## Mean nearest-neighbour distance, ionisation energy and minimum direct gap of films with (001) faces

The table below lists mean nearest-neighbour distance, ionisation energy and minimum direct gap for 12 films with (001) faces, all calculated with r2SCAN in the unnamed code.

| crystal | crystal structure | film | mean nearest-neighbour distance (Å) | ionisation energy (eV) | minimum direct gap (eV) |
|---|---|---|---|---|---|
| BaMoO4(001) | I4_1/a | 6.3 Å | 1.93 | 7.0 | 4.433 |
| Na2Be2O3(001) | P2_1/c | 4.9 Å | 1.76 | 4.9 | 3.672 |
| MgSiO3(001) | C2/m | 5.6 Å | 1.68 | 6.7 | 3.601 |
| Mg5Zn2O7(001) | C2/m | 13.2 Å | 2.04 | 4.7 | 3.236 |
| Li2O(001) | Pnma | 8.7 Å | 1.88 | 3.9 | 3.034 |
| ZnSnO3(001) | C2/m | 11.8 Å | 1.94 | 8.0 | 2.263 |
| ZrSeO(001) | P2_13 | 5.8 Å | 2.16 | 5.5 | 2.205 |
| Ga2O3(001) | C2/m | 11.3 Å | 1.84 | 7.1 | 1.797 |
| NaSb(001) | P2_1/c | 5.5 Å | 3.02 | 3.7 | 1.468 |
| Sr2NF(001) | Fd-3m | 7.9 Å | 2.55 | 2.5 | 1.084 |
| Li9Bi2Sb(001) | Immm | 21.0 Å | 2.80 | 4.1 | 1.030 |
| ScN(001) | rock salt | 8.9 Å | 2.18 | 3.6 | 0.451 |

Mostly, the crystals with a larger mean nearest-neighbour distance show a smaller minimum direct gap. Against the tendency, Mg5Zn2O7(001) and Ga2O3(001) stand the other way round in minimum direct gap: Mg5Zn2O7(001) has the larger mean nearest-neighbour distance (2.04 Å vs. 1.84 Å), but a minimum direct gap of 3.236 eV, which is larger than 1.797 eV. Another case that goes against the trend is NaSb(001) versus ScN(001). NaSb(001) has the larger mean nearest-neighbour distance (3.02 Å against 2.18 Å), yet its minimum direct gap of 1.468 eV is larger than the 0.451 eV of ScN(001).